## The elastic constant C44 and longitudinal speed of sound of crystals that contain lead

The 8 crystals that contain lead in the table below are compared by their elastic constant C44 and longitudinal speed of sound. Every entry is a calculated value, obtained with SevenNet-0 as implemented in SevenNet.

| crystal | C44 (GPa) | longitudinal speed of sound (km/s) |
|---|---|---|
| Si7PbC8 (P3m1) | 89.1 | 8.28 |
| SrSn2PbO6 (P4/mmm) | 70.3 | 5.78 |
| TiSnPb2O6 (Fm-3m) | 56.1 | 5.46 |
| Ba2SnPbO6 (P4/mmm) | 63.1 | 5.26 |
| YPbPS (P4/mmm) | 16.7 | 4.28 |
| Zr4AlPb (P-6m2) | 12.4 | 3.89 |
| Pb2SeS (R-3m) | 33.5 | 3.11 |
| Pb3Se2S (P-3m1) | 32.6 | 3.03 |

- Read row by row, the table suggests that the elastic constant C44 mostly follows the longitudinal speed of sound upward.
- The trend fails for YPbPS against Pb2SeS: YPbPS leads in longitudinal speed of sound (4.28 km/s against 3.11 km/s), but its elastic constant C44 is lower (16.7 GPa against 33.5 GPa).
- A mean longitudinal speed of sound of 3.47 km/s is found for the 3 entries that contain sulfur, compared with 5.73 km/s for the rest.

Not every crystal in this list is known to be obtainable, and calculations of this sort cannot decide the question. A few exist only on paper.